### Calculated band gap, transverse speed of sound and longitudinal speed of sound for crystals of space group Pm-3m

Calculated values of band gap, transverse speed of sound and longitudinal speed of sound for 7 crystals of space group Pm-3m follow. Method: PBEsol, program: Quantum ESPRESSO 7.5.

| crystal | band gap (eV) | transverse speed of sound (km/s) | longitudinal speed of sound (km/s) |
|---|---|---|---|
| Sr3CaSe4 | 1.996 | 2.60 | 4.4 |
| Li4HI3 | 3.310 | 2.07 | 3.4 |
| CsK3F4 | 5.056 | 2.15 | 3.9 |
| Sc3AlPb | 0.000 | 2.57 | 4.4 |
| La4P3Te | 0.000 | 2.75 | 4.8 |
| ZnCu3O4 | 0.000 | 2.56 | 6.1 |
| Na3AgO | 0.298 | 2.43 | 4.2 |

Where the longitudinal speed of sound is higher, the band gap is usually smaller. Counterexample: Sr3CaSe4, longitudinal speed of sound 4.4 km/s, band gap 1.996 eV, against Na3AgO, longitudinal speed of sound 4.2 km/s, band gap 0.298 eV. The longitudinal speed of sound is higher for Sr3CaSe4, the band gap larger. As is usual for PBEsol, these band gaps are likely smaller than the measured ones.